Listed below are 12 point defects in crystals that contain aluminium and their defect formation energy and maximum gap near the Fermi level, each computed in the unnamed plane-wave code with PBEsol.

| crystal | crystal structure | defect | defect formation energy (eV) | max. gap near the Fermi level (eV) |
|---|---|---|---|---|
| Al2Ga4P5N | C2 | Ga vacancy (next to 4 P), cell of 35 atoms | 4.0 | 0.40 |
| Al2In5P7 | R3m | Cu interstitial, cell of 43 atoms | 1.6 | 0.91 |
| Al4As3P | Amm2 | As interstitial, cell of 65 atoms | 3.1 | 0.78 |
| Li2VAlO4 | Pmmn | Li-on-V antisite, cell of 32 atoms | -2.0 | 1.86 |
| Al4Ga3P7 | R3m | Ga-on-Al antisite (site 2 of 4), cell of 42 atoms | 0.3 | 1.43 |
| ScAlGa2O6 | R3 | Al-on-Sc antisite, cell of 40 atoms | 1.4 | 3.78 |
| Al5As2P3 | I-4m2 | As vacancy, cell of 49 atoms | 3.6 | 0.55 |
| AlGaInP3 | C2 | Ga-on-Al antisite (site 1 of 2), cell of 36 atoms | 0.4 | 1.42 |
| Al2AsP | Pmn2_1 | As-on-P antisite, cell of 32 atoms | 0.3 | 1.22 |
| Al3InP4 | I-42m | In-on-Al antisite (site 1 of 2), cell of 32 atoms | 0.8 | 1.55 |
| Al2InAs2P | P3m1 | P-on-As antisite (next to 4 Al), cell of 54 atoms | -0.2 | 1.38 |
| Al2GaInN4 | Cm | Ga interstitial, cell of 33 atoms | 6.9 | 1.15 |

In general, the defect formation energy is lower where the maximum gap near the Fermi level is larger. Compare the Al-on-Sc antisite in ScAlGa2O6 and the P-on-As antisite in Al2InAs2P: the maximum gap near the Fermi level is larger for the Al-on-Sc antisite in ScAlGa2O6 (3.78 eV against 1.38 eV), whereas the defect formation energy of the Al-on-Sc antisite in ScAlGa2O6 is higher (1.4 eV against -0.2 eV). This does not follow the tendency.

The In-on-Al antisite in Al3InP4 and the As-on-P antisite in Al2AsP likewise depart from the tendency. The maximum gap near the Fermi level of the In-on-Al antisite in Al3InP4 is larger (1.55 eV versus 1.22 eV), but its defect formation energy of 0.8 eV is higher than the 0.3 eV obtained for the As-on-P antisite in Al2AsP. The mean maximum gap near the Fermi level is 1.07 eV among the 9 crystals that contain phosphorus and 2.26 eV among those that do not.

The defects are neutral, and their energies refer to atoms exchanged with the pure elements.